Volume per atom, effective hole mass, band gap and effective electron mass for a set of crystals of space group I4/m

For 7 crystals of space group I4/m, the table gives volume per atom, effective hole mass, band gap and effective electron mass. The values come from PBE calculations that I run in Quantum ESPRESSO. The band gaps here come from PBE, which usually underestimates them compared with measurement.

| crystal | volume per atom (Å³) | hole mass (mₑ) | band gap (eV) | electron mass (mₑ) |
|---|---|---|---|---|
| Li6Br3N | 18.1 | 2.42 | 2.219 | 0.346 |
| BaSnO3 | 17.6 | 4.89 | 1.355 | 0.370 |
| Sc4InN5 | 11.8 | 0.44 | 1.008 | 0.564 |
| Sr2ZrHfO6 | 14.1 | 2.26 | 3.892 | 0.679 |
| BaZrO3 | 17.9 | 2.39 | 3.273 | 1.429 |
| YAl4N5 | 10.0 | 0.46 | 2.523 | 0.411 |
| YIn4N5 | 13.4 | 0.58 | 0.416 | 0.099 |

As a rule, though not a strict one, a crystal with a larger effective electron mass also has a larger band gap. Against this tendency, Sc4InN5 has a larger effective electron mass than Li6Br3N (0.564 mₑ against 0.346 mₑ) and yet a smaller band gap (1.008 eV against 2.219 eV). Of the crystals in the table, 3 contain oxygen. Their mean band gap is 2.840 eV, against 1.542 eV for the others. YIn4N5 has the smallest band gap, 0.416 eV, and Sr2ZrHfO6 the largest, 3.892 eV.